For 10 point defects in crystals that contain germanium, I calculated the change in volume per atom, distance to the site's neighbours and density of states near the Fermi level with PBEsol in Quantum ESPRESSO 7.5, and the results are in the table below.

| crystal | crystal structure | defect | change in volume (%) | mean distance to neighbours (Å) | DOS within 0.4 eV of the Fermi level (states/eV per atom) |
|---|---|---|---|---|---|
| Ni4Pt3SiGe3 | P3m1 | 16.7% Sb | 3.27 | 2.6041 | 0.452 |
| NiPdSiGe | Pm | Pb-doped, cell of 32 atoms | 2.38 | 2.7358 | 0.301 |
| SiGe2C | R3m | 25% Ga | 2.24 | 2.2358 | 0.186 |
| Ti4Si3Ge | P2/m | 25% Ta | 1.91 | 2.7877 | 0.587 |
| Ta6SiGe | Pm-3 | In-doped, cell of 32 atoms | 1.60 | 2.9510 | 0.902 |
| Ti3TaSi3Ge | Pmm2 | 16.7% Zr, −1.2% biaxial strain in the (001) plane | 1.39 | 2.8258 | 0.551 |
| WSiGe | P4/nmm | As-doped, cell of 24 atoms | 0.98 | 2.6685 | 0.221 |
| Ru2SiGe | P4/mmm | 12.5% As | 0.88 | 2.5635 | 0.223 |
| Ti5Ge3 | P6_3/mcm | Ta-doped, cell of 32 atoms | 0.50 | 2.6607 | 0.715 |
| GeSn | zinc blende | 25% Al | -4.77 | 2.5022 | 0.300 |

Looking at density of states near the Fermi level, In-doped Ta6SiGe comes out highest at 0.902 states/eV per atom and SiGe2C with 25% Ga lowest at 0.186 states/eV per atom. Where the density of states near the Fermi level is higher, the distance to the site's neighbours tends to be larger too. Compare Ni4Pt3SiGe3 with 16.7% Sb with As-doped WSiGe. The density of states near the Fermi level of Ni4Pt3SiGe3 with 16.7% Sb is higher (0.452 states/eV per atom against 0.221 states/eV per atom), and still its distance to the site's neighbours of 2.6041 Å is smaller than that of As-doped WSiGe, which is 2.6685 Å. Ta-doped Ti5Ge3 and Pb-doped NiPdSiGe are another exception: Ta-doped Ti5Ge3 has the higher density of states near the Fermi level (0.715 states/eV per atom against 0.301 states/eV per atom), yet its distance to the site's neighbours is smaller than that of Pb-doped NiPdSiGe (2.6607 Å against 2.7358 Å).